**Table of change in volume per atom and distance to the site's neighbours: point defects in crystals that contain strontium**

Here we compare 19 point defects in crystals that contain strontium by their change in volume per atom and distance to the site's neighbours. The values are not measured but calculated, with PET-MAD-S 1.6 in UPET.

\begin{tabular}{lrrrr}
\hline
crystal & crystal structure & defect & change in volume (\%) & mean distance to neighbours (Å) \\
\hline
SrMg2 & P6\_3/mmc & 8.33\% Zr & -3.97 & 3.671 \\
SrPtSi & P2\_13 & 25\% Ca & -1.75 & 3.621 \\
SrGa2Te4 & Cccm & 16.7\% La & -0.92 & 3.415 \\
Sr2ZnBi2 & Ibam & 25\% La & -2.11 & 3.362 \\
Sr2AsH & P4/mmm & Si-doped, −1\% biaxial strain in the (001) plane, cell of 32 atoms & -0.60 & 3.256 \\
SrCu4As2 & R-3m & Lu-doped, cell of 28 atoms & -3.05 & 3.209 \\
SrAg4Sb2 & R-3m & Bi-doped, cell of 28 atoms & 0.56 & 3.138 \\
SrB6 & Pm-3m & K-doped, cell of 56 atoms & -0.14 & 3.078 \\
Sr2ZnCu2S2O2 & I4/mmm & 10\% Cl & 3.78 & 3.018 \\
Ba3SrS4 & Pm-3m & La-doped, cell of 32 atoms & -0.38 & 2.988 \\
Sr2InPd2 & C2/c & Ag-doped, cell of 30 atoms & -0.87 & 2.819 \\
SrCaTi2O6 & I-42m & Ba-doped, cell of 40 atoms & 1.08 & 2.792 \\
SrAl2Si2 & P-3m1 & Cd-doped, cell of 30 atoms & 1.18 & 2.667 \\
SrGaGeH & P3m1 & Bi-doped, cell of 36 atoms & 1.32 & 2.648 \\
SrGa2NiPt & P4/nmm & Au-doped, cell of 30 atoms & 1.79 & 2.585 \\
SrIrP & P2\_13 & 12.5\% As & 1.16 & 2.408 \\
Sr3Ge2As4 & P2\_1/c & S-doped, cell of 36 atoms & -0.49 & 2.406 \\
Ba2SrHf3O9 & Cmmm & 11.1\% F & 1.15 & 2.089 \\
SrHfTiPbO6 & Pmm2 & Zr-doped, cell of 40 atoms & 0.38 & 2.087 \\
\hline
\end{tabular}

On the whole, the change in volume per atom is smaller where the distance to the site's neighbours is larger, though the tendency is not without exceptions. The tendency has exceptions. One is Sr2ZnCu2S2O2 with 10% Cl, which has a larger distance to the site's neighbours than S-doped Sr3Ge2As4 (3.018 Å against 2.406 Å) but a change in volume per atom of 3.78 %, larger than the -0.49 % of S-doped Sr3Ge2As4. The largest change in volume per atom in the table belongs to Sr2ZnCu2S2O2 with 10% Cl, at 3.78 %, and the smallest to SrMg2 with 8.33% Zr, at -3.97 %. The distance to the site's neighbours of Sr2ZnCu2S2O2 with 10% Cl (3.018 Å) is close to that of La-doped Ba3SrS4 (2.988 Å). Their change in volume per atom, however, differs clearly: 3.78 % against -0.38 %. If we separate the 4 crystals that contain oxygen from the rest, we find a mean change in volume per atom of 1.60 % for them and of -0.55 % for the others.